**Computed defect formation energy and maximum shift of a host atom of selected point defects in crystals that contain germanium**

This table lists the defect formation energy and maximum shift of a host atom of 15 point defects in crystals that contain germanium, calculated with PET-OMat-S in UPET.

| crystal | crystal structure | defect | defect formation energy (eV) | max. shift of a host atom (Å) |
|---|---|---|---|---|
| Mg2SiGeO6 | Cm | Mg vacancy (4-fold site), cell of 29 atoms | 5.9 | 0.7 |
| Si3Ge | Cm | Si interstitial, cell of 33 atoms | 2.8 | 2.4 |
| BeGeAs2 | P3m1 | As-on-Ge antisite, cell of 36 atoms | 0.8 | 0.0 |
| PtGe2 | Pnnm | Pt-on-Ge antisite, cell of 24 atoms | 1.6 | 0.3 |
| Sc3GeN2 | P6_3/mmc | N interstitial, cell of 37 atoms | 0.1 | 0.2 |
| GeBi2Te4 | – | Te vacancy (3-fold site), sheet, cell of 27 atoms | 1.4 | 0.2 |
| SiGe2Sn | P3m1 | Ge-on-Si antisite (next to 1 Ge and 3 Si), cell of 32 atoms | -0.1 | 0.0 |
| SiGe5 | Cm | Ge-on-Si antisite, +1.5% biaxial strain in the (11-20) plane, cell of 24 atoms | 0.0 | 0.0 |
| Ge2Sb2Te5 | Cm | Sb vacancy (site 1 of 2), cell of 35 atoms | 0.9 | 0.4 |
| Li2AuGe | F-43m | Au vacancy, cell of 31 atoms | 1.6 | 0.2 |
| W2Si3Ge | Amm2 | Ge vacancy, cell of 35 atoms | 1.3 | 0.2 |
| W3MoSi7Ge | Pmm2 | Ge-on-Si antisite (site 1 of 5), cell of 24 atoms | 0.7 | 0.0 |
| Si2Ge3Sn | P3m1 | Ge vacancy (next to 4 Si), cell of 23 atoms | 2.5 | 2.0 |
| Si6Ge5Sn | P3m1 | Ge vacancy (site 1 of 5), cell of 35 atoms | 3.0 | 0.3 |
| Si2GeO6 | C2 | Si vacancy, cell of 35 atoms | 15.4 | 0.5 |

Of the crystals listed, the Si vacancy in Si2GeO6 has the highest defect formation energy (15.4 eV) and the Ge-on-Si antisite in SiGe2Sn the lowest (-0.1 eV). A higher defect formation energy goes, for most of the crystals, with a larger maximum shift of a host atom. One case that departs from this is the Au vacancy in Li2AuGe, whose defect formation energy of 1.6 eV exceeds the 0.9 eV of the Sb vacancy in Ge2Sb2Te5, while its maximum shift of a host atom of 0.2 Å is smaller than the 0.4 Å of the Sb vacancy in Ge2Sb2Te5.